### Crystals of space group Fm-3m, calculated minimum direct gaps

Calculated values (PBEsol+D3(BJ), PySCF) of the minimum direct gaps are listed for 7 crystals of space group Fm-3m. All structures were first relaxed with r2SCAN. No calculation is needed for the mean atomic mass, which follows from the formula.

| crystal | mean atomic mass (u) | minimum direct gap (eV) |
|---|---|---|
| Cs2SnCl6 | 66 | 2.57 |
| Rb2SnCl6 | 56 | 2.41 |
| Ca2SiGeO6 | 28 | 1.96 |
| Sr2SiGeO6 | 37 | 1.15 |
| K3P | 37 | 0.93 |
| K3Sb | 60 | 0.74 |
| K3Bi | 82 | 0.25 |

Cs2SnCl6 has the largest minimum direct gap in the table, 2.57 eV, and K3Bi the smallest, 0.25 eV. Minimum direct gap and mean atomic mass appear unrelated in these data. For the 3 crystals that contain potassium, the minimum direct gap averages 0.64 eV. For the remaining crystals it averages 2.02 eV.